The table lists the shear modulus and mean nearest-neighbour distance of 9 crystals that contain silicon. All values were calculated with PBE in Quantum ESPRESSO.

| crystal | shear modulus (GPa) | mean nearest-neighbour distance (Å) |
|---|---|---|
| BaSi2 (P4_332) | 34.1 | 2.7721 |
| SrSi2 (P4_332) | 29.8 | 2.6878 |
| SiSn (zinc blende) | 37.3 | 2.6286 |
| CaSi2 (P4_332) | 20.1 | 2.6138 |
| SiGe (R-3m) | 55.2 | 2.4146 |
| Si3Ge (P-4m2) | 59.3 | 2.3857 |
| Hf2TiSi3C6 (P31m) | 68.8 | 1.9469 |
| Si5SnC6 (P3m1) | 155.1 | 1.9067 |
| SiC (wurtzite) | 184.7 | 1.8923 |

SiC has the highest shear modulus in the table, 184.7 GPa. CaSi2 has the lowest shear modulus, 20.1 GPa. Crystals with a higher shear modulus mostly have a smaller mean nearest-neighbour distance. There are exceptions. BaSi2 is an exception. Its shear modulus is higher than that of CaSi2 (34.1 GPa against 20.1 GPa). Yet its mean nearest-neighbour distance is larger: 2.7721 Å against 2.6138 Å. 3 crystals in the table contain carbon. Their mean shear modulus is 136.2 GPa, against 39.3 GPa for the rest. Replacing one element by the next one down its group raises the shear modulus each time: CaSi2 20.1 GPa, SrSi2 29.8 GPa, BaSi2 34.1 GPa.